We report the lattice parameter a, Young's modulus, elastic constant C33 and elastic constant C44 of 10 crystals of space group P3m1 that contain carbon. Each value was calculated with PBEsol, as implemented in VASP.

```
crystal     a (Å)  Young's modulus (GPa)  C33 (GPa)  C44 (GPa)
NbAlC2       3.52                    186     238.92     103.35
TaV2CN2      2.83                    532     855.91     196.99
ZrNb3Al2C2   3.13                    282     287.61     131.98
Hf2NbC2N     3.20                    474     498.94     218.13
VSiC2        3.10                    246     371.89      64.06
Ta2NbVC2     3.05                    316     467.52      94.11
HfTiCN       3.07                    389     558.80     118.89
Si3SnC4      3.20                    349     474.49     119.66
NbSi3C4      3.13                    267     485.35      50.23
Ge2PbC3      3.39                    253     350.75      88.92
```

The highest elastic constant C44 in the set belongs to Hf2NbC2N, at 218.13 GPa, while NbSi3C4 has the lowest elastic constant C44, at 50.23 GPa. Crystals with a higher elastic constant C44 tend to have a higher Young's modulus as well. The trend does not hold for NbAlC2 and NbSi3C4. Although the elastic constant C44 of NbAlC2 is higher (103.35 GPa compared with 50.23 GPa), its Young's modulus is lower, at 186 GPa against 267 GPa.